Zirconium vacancies in crystals that contain selenium, calculated maximum shift of a host atom, outward shift of the neighbours and defect formation energy

The table lists maximum shift of a host atom, outward shift of the neighbours and defect formation energy for 6 zirconium vacancies in crystals that contain selenium, calculated with r2SCAN+D3(BJ) in the unnamed plane-wave code.

```
crystal      crystal structure                                               defect  max. shift of a host atom (Å)  mean outward shift of neighbours (Å)  defect formation energy (eV)
Zr2Hf3Se7S3               P3m1           Zr vacancy (site 1 of 2), cell of 44 atoms                           0.13                                 -0.13                         8.360
Zr3Se4S2                 P-3m1          Zr vacancy (next to 6 Se), cell of 35 atoms                           0.07                                 -0.07                         8.254
ZrHfTe2Se2                P2/m                         Zr vacancy, cell of 23 atoms                           0.47                                  0.07                         6.094
ZrTiSe2S2                 P3m1                         Zr vacancy, cell of 23 atoms                           1.13                                  0.18                         6.934
Zr2TiSe4S2                P3m1  Zr vacancy (next to 3 S and 3 Se), cell of 35 atoms                           1.12                                  0.21                         6.977
Zr3TiTe7Se                P3m1           Zr vacancy (site 3 of 3), cell of 35 atoms                           0.94                                  0.38                         5.436
```

Defect formation energy ranges from 5.436 eV for the Zr vacancy in Zr3TiTe7Se to 8.360 eV for the Zr vacancy in Zr2Hf3Se7S3. As defect formation energy rises, outward shift of the neighbours mostly falls. Against this tendency, the defect formation energy of the Zr vacancy in Zr2TiSe4S2 exceeds that of the Zr vacancy in ZrHfTe2Se2 (6.977 eV against 6.094 eV), while its outward shift of the neighbours is larger: 0.21 Å against 0.07 Å. Each defect is neutral, and its energy refers to exchange of atoms with the pure elements.